**Table of mean nearest-neighbour distance and density: crystals that contain barium**

For this table we calculated the mean nearest-neighbour distance and density of 8 crystals that contain barium, using PET-OMat-S as implemented in UPET. Keep in mind that the mean atomic mass comes from the chemical formula, not from the calculations.

| crystal | structure | mean nearest-neighbour distance (Å) | mean atomic mass (u) | density (g/cm³) |
|---|---|---|---|---|
| BaSb2 | Cmmm | 3.24 | 126.95 | 5.8 |
| Ba3N | P6_3/mcm | 2.75 | 106.50 | 3.9 |
| Ba3NaN | P6_3/mmc | 3.06 | 89.80 | 3.4 |
| BaAlGe | I4_1md | 2.86 | 78.98 | 4.6 |
| Ba2NbBiO6 | P4/mmm | 2.28 | 67.25 | 6.8 |
| Ba3ZrTi2O9 | Cmm2 | 2.13 | 49.53 | 5.8 |
| Ba3Ti3O8 | C2/m | 2.15 | 48.83 | 5.6 |
| BaZnF4 | R-3m | 2.26 | 46.45 | 4.9 |

At the upper end of the mean nearest-neighbour distance range is BaSb2, with 3.24 Å. At the lower end is Ba3ZrTi2O9, with 2.13 Å. Crystals with a higher mean atomic mass tend to have a larger mean nearest-neighbour distance as well, though not in every case. One exception is Ba3ZrTi2O9. Its mean atomic mass is higher than that of BaZnF4 (49.53 u against 46.45 u), yet its mean nearest-neighbour distance is smaller (2.13 Å against 2.26 Å).